# Calculated band gap, surface energy, ionisation energy and mean nearest-neighbour distance for films that contain zinc

The table below lists band gap, surface energy, ionisation energy and mean nearest-neighbour distance for 15 films that contain zinc. All values are calculated, using PBEsol in the unnamed plane-wave code.

| crystal | crystal structure | film | band gap (eV) | surface energy (J/m²) | ionisation energy (eV) | mean nearest-neighbour distance (Å) |
|---|---|---|---|---|---|---|
| MgZnHgTe3(100) | Imm2 | 4.5 Å | 1.7 | 0.2 | 5.286 | 2.66 |
| ZnCdTe2(11-20) | P3m1 | 13.3 Å | 1.5 | 0.2 | 5.235 | 2.65 |
| MgZn2Te3(100) | Imm2 | 10.9 Å | 1.9 | 0.3 | 5.366 | 2.62 |
| Mg2ZnSe2S(100) | Cmc2_1 | 18.5 Å | 2.5 | 0.5 | 6.055 | 2.41 |
| Mg2ZnCd2S5(100) | Imm2 | 8.0 Å | 2.2 | 0.5 | 6.147 | 2.39 |
| LaZnPO(100) | P4/nmm | 10.0 Å | 0.9 | 1.0 | 3.909 | 2.33 |
| MgZn2CdS4(11-20) | P3m1 | 5.9 Å | 2.5 | 0.5 | 6.118 | 2.31 |
| Zn2SeS(010) | Cm | 7.8 Å | 2.2 | 0.4 | 5.863 | 2.30 |
| Mg2Zn2SeS3(11-20) | P3m1 | 3.9 Å | 3.0 | 0.4 | 6.257 | 2.30 |
| Zn2BeSe2S(11-20) | P3m1 | 5.7 Å | 2.0 | 0.4 | 5.919 | 2.23 |
| ZnBeS2(11-20) | R3m | 5.4 Å | 2.2 | 0.6 | 6.267 | 2.10 |
| Mg3ZnO4(11-20) | R-3m | 6.0 Å | 1.5 | 2.1 | 4.811 | 2.00 |
| MgZnCdO3(010) | Cm | 10.0 Å | 1.3 | 1.0 | 5.713 | 1.96 |
| ScZnAlO4(11-20) | R3m | 8.0 Å | 3.1 | 1.2 | 5.888 | 1.89 |
| ZnCN2(110) | I-42d | 15.5 Å | 3.1 | 0.4 | 6.145 | 1.40 |

There is a rough trend. A higher ionisation energy mostly comes with a larger band gap. ZnBeS2(11-20) and ScZnAlO4(11-20) go against this. ZnBeS2(11-20) has the higher ionisation energy of the two (6.267 eV against 5.888 eV), but its band gap is smaller: 2.2 eV against 3.1 eV. The ionisation energy is almost equal for Zn2BeSe2S(11-20) (5.919 eV) and ScZnAlO4(11-20) (5.888 eV). The band gap is not. It is 2.0 eV for Zn2BeSe2S(11-20) and 3.1 eV for ScZnAlO4(11-20).